# Summary of substitution energy, density of states near the Fermi level, distance to the site's neighbours and change in volume per atom across silicon-doped crystals

I've put the substitution energy, density of states near the Fermi level, distance to the site's neighbours and change in volume per atom of 12 silicon-doped crystals into the table below. The figures come from PBEsol calculations run in the unnamed code.

| crystal | crystal structure | defect | substitution energy (eV) | DOS within 0.4 eV of the Fermi level (states/eV per atom) | mean distance to neighbours (Å) | change in volume (%) |
|---|---|---|---|---|---|---|
| Ga2SbAs | R3m | Si-doped, cell of 28 atoms | 0.9 | 0.13 | 2.4148 | -0.680 |
| Al5Mo | R-3c | Si-doped, cell of 48 atoms | 0.5 | 0.29 | 2.7614 | -0.414 |
| SrCu2Sb2 | Cmme | Si-doped, cell of 30 atoms | 0.3 | 0.29 | 2.3549 | -1.758 |
| BaCu4As2 | R-3m | Si-doped, cell of 28 atoms | 0.4 | 0.31 | 2.4681 | -0.183 |
| Ti5Al2C3 | R-3m | Si-doped, cell of 40 atoms | -0.6 | 0.34 | 2.9270 | -0.877 |
| Al3Ni | Cmmm | Si-doped, cell of 32 atoms | 0.0 | 0.42 | 2.6792 | -0.628 |
| InMo6As | Pm-3 | Si-doped, cell of 32 atoms | -2.1 | 0.53 | 2.7148 | -1.499 |
| Zr5Ge3 | P6_3/mcm | Si-doped, cell of 32 atoms | 0.0 | 0.54 | 2.9158 | -0.230 |
| TiAlCo2 | Heusler | Si-doped, cell of 32 atoms | -0.4 | 0.57 | 2.4528 | -0.486 |
| Ga4FeCo3 | P4/mmm | Si-doped, cell of 32 atoms | -0.8 | 0.65 | 2.4040 | -0.718 |
| Fe6Ge2B | P-62m | Si-doped, cell of 27 atoms | -0.7 | 0.68 | 2.3965 | -0.935 |
| AlRu | CsCl type | Si-doped, cell of 32 atoms | -0.6 | 0.69 | 2.5200 | -0.544 |

The density of states near the Fermi level ranges from 0.13 states/eV per atom for Si-doped Ga2SbAs up to 0.69 states/eV per atom for Si-doped AlRu. In most cases a higher substitution energy goes with a lower density of states near the Fermi level, although there are exceptions. There are exceptions, such as Si-doped AlRu compared with Si-doped InMo6As. The substitution energy is higher for Si-doped AlRu, at -0.6 eV rather than -2.1 eV, and yet the density of states near the Fermi level is higher, at 0.69 states/eV per atom rather than 0.53 states/eV per atom. Si-doped Zr5Ge3 is another exception: its substitution energy is higher than that of Si-doped Ti5Al2C3 (0.0 eV against -0.6 eV), yet its density of states near the Fermi level is higher (0.54 states/eV per atom against 0.34 states/eV per atom). The mean density of states near the Fermi level is 0.32 states/eV per atom for the 3 crystals that contain arsenic and 0.50 states/eV per atom for all the others. The defects are all neutral, and their energies refer to atoms exchanged with the pure elements.